We ran PBE+D4 calculations in CP2K for 6 crystals that contain zinc, and the table gives their effective electron masses. The column for mean atomic mass is taken from the formula, not from the calculations.

| crystal | structure | mean atomic mass (u) | electron mass (mₑ) |
|---|---|---|---|
| ZnCdTeSe | Pmm2 | 96.1 | 0.066 |
| MgZn2Se3 | I-4m2 | 65.3 | 0.122 |
| SrZnNF | P4/nmm | 46.5 | 0.283 |
| Rb4SrMgZn2F12 | I4/mmm | 40.6 | 0.569 |
| MgZn2O3 | I-4m2 | 33.8 | 0.214 |
| MgZnH4O4 | P2/m | 15.8 | 0.376 |

For the effective electron mass, the two ends of the table are ZnCdTeSe at 0.066 mₑ and Rb4SrMgZn2F12 at 0.569 mₑ. Crystals with a larger effective electron mass mostly have a lower mean atomic mass. Compare SrZnNF with MgZn2O3. With 0.283 mₑ, SrZnNF has a larger effective electron mass than MgZn2O3 (0.214 mₑ), and still its mean atomic mass of 46.5 u is higher than that of MgZn2O3, which is 33.8 u.